The table gives calculated values of the density of states near the Fermi level and work function for 7 films with (010) faces. The calculations were done in GPAW with LDA. A separate method, PBE, was used to relax the crystal structures before these calculations were made.

| crystal | crystal structure | film | DOS within 0.2 eV of the Fermi level (states/eV per atom) | work function (eV) |
|---|---|---|---|---|
| TiSi(010) | Cmmm | 10.5 Å | 0.7 | 3.90 |
| Cu3AuSn4(010) | C2/m | 10.7 Å | 0.4 | 4.42 |
| PdSn(010) | – | 8 Å, Pd at the surface | 0.5 | 4.64 |
| TaVH(010) | Fdd2 | 9.1 Å | 0.7 | 4.67 |
| AlMo3(010) | Immm | 4.4 Å | 1.2 | 4.96 |
| CrAs(010) | – | 7 Å, As at the surface | 0.8 | 4.99 |
| CoWP(010) | Pnma | 5.6 Å | 1.0 | 5.15 |

There is a general tendency for the work function and the density of states near the Fermi level to rise together, so a larger work function usually comes with a higher density of states near the Fermi level. PdSn(010) and TiSi(010) go against this tendency. PdSn(010) has the larger work function of the two (4.64 eV against 3.90 eV), but its density of states near the Fermi level (0.5 states/eV per atom) is lower than that of TiSi(010) (0.7 states/eV per atom). Although the work function of AlMo3(010) (4.96 eV) is almost equal to that of CrAs(010) (4.99 eV), the density of states near the Fermi level differs clearly: 1.2 states/eV per atom against 0.8 states/eV per atom.